Calculated maximum zone-centre phonon frequency without LO shift and longitudinal speed of sound of crystals that contain sulfur

Here we look at 7 crystals that contain sulfur. Their maximum zone-centre phonon frequency without LO shift and longitudinal speed of sound were calculated in VASP with PBE, and the table below shows the results.

```
crystal            max. phonon at Γ, no LO shift (cm⁻¹)  longitudinal speed of sound (km/s)
Mg3Zn2CdS6 (P3m1)                                   394                                5.32
GaIn3S6 (R3)                                        324                                4.72
BeCdSeS (P3m1)                                      505                                4.41
BeCd2Se2S (Imm2)                                    467                                4.15
Pb6SeS5 (C2/m)                                      213                                3.50
Pb5SeS4 (Immm)                                      217                                3.48
Pb3TeSeS (P3m1)                                     181                                3.22
```

The longitudinal speed of sound is highest for Mg3Zn2CdS6, at 5.32 km/s, and lowest for Pb3TeSeS, at 3.22 km/s. As a rule, though not without exceptions, the crystals whose maximum zone-centre phonon frequency without LO shift is higher are also those whose longitudinal speed of sound is higher. Contrary to this tendency, BeCdSeS has a higher maximum zone-centre phonon frequency without LO shift than Mg3Zn2CdS6 (505 cm⁻¹ against 394 cm⁻¹), while its longitudinal speed of sound is lower (4.41 km/s against 5.32 km/s). Likewise, the longitudinal speed of sound of BeCd2Se2S, 4.15 km/s, is lower than that of GaIn3S6, 4.72 km/s, even though the maximum zone-centre phonon frequency without LO shift of BeCd2Se2S is higher (467 cm⁻¹ versus 324 cm⁻¹).